# Calculated density of states near the Fermi level, work function and mean nearest-neighbour distance for films that contain niobium

This table collects 15 films that contain niobium. Their density of states near the Fermi level, work function and mean nearest-neighbour distance were calculated with VASP at the PBEsol level.

| crystal | crystal structure | film | DOS within 0.2 eV of the Fermi level (states/eV per atom) | work function (eV) | mean nearest-neighbour distance (Å) |
|---|---|---|---|---|---|
| NbSbF(11-20) | R3m | 6.1 Å | 0.38 | 4.6 | 2.2955 |
| NbSiAs(100) | – | 10 Å, As at the surface | 0.41 | 4.5 | 2.5645 |
| Ta3Nb2N5(10-10) | – | 8 Å, Nb at the surface | 0.42 | 4.1 | 2.0751 |
| TiNbCN(11-20) | R3m | 6.1 Å | 0.43 | 3.8 | 2.0398 |
| TiNbN2(10-10) | P-3m1 | 10.1 Å | 0.54 | 4.1 | 2.0950 |
| TaNbC2(11-20) | P-6m2 | 4.5 Å | 0.60 | 4.0 | 2.0960 |
| Ta2Nb2CN3(010) | C2/m | 6.0 Å | 0.61 | 4.1 | 2.0662 |
| TiNbGe2(010) | Cmmm | 7.0 Å | 0.77 | 4.0 | 2.6080 |
| TiNbAl6(010) | C2/m | 5.7 Å | 0.79 | 4.4 | 2.6813 |
| NbCrC(100) | P4/nmm | 7.7 Å | 0.80 | 4.0 | 2.0032 |
| Ta2NbSi6(001) | C222 | 6.6 Å | 0.84 | 4.3 | 2.5931 |
| Nb7Ag2(111) | – | 8 Å, Ag at the surface | 1.00 | 4.2 | 2.6952 |
| Nb3Zn2(001) | – | 8 Å, Zn at the surface | 1.00 | 4.5 | 2.7810 |
| Ta7Nb2W5(100) | – | 11 Å, Nb at the surface | 1.16 | 4.0 | 2.7279 |
| Zr3Nb(10-10) | – | 11 Å, Nb at the surface | 1.62 | 4.3 | 2.9008 |

The largest mean nearest-neighbour distance in this set belongs to Zr3Nb(10-10) (2.9008 Å). The smallest belongs to NbCrC(100) (2.0032 Å). On the whole, density of states near the Fermi level and mean nearest-neighbour distance rise together here: a higher density of states near the Fermi level usually comes with a larger mean nearest-neighbour distance. An example that goes the other way: the density of states near the Fermi level of NbCrC(100) (0.80 states/eV per atom) is higher than that of NbSiAs(100) (0.41 states/eV per atom), and still NbCrC(100) has a smaller mean nearest-neighbour distance, 2.0032 Å compared with 2.5645 Å. With a density of states near the Fermi level of 0.79 states/eV per atom for TiNbAl6(010) and 0.80 states/eV per atom for NbCrC(100), the two are almost equal in density of states near the Fermi level. Their mean nearest-neighbour distance values, 2.6813 Å and 2.0032 Å, are not.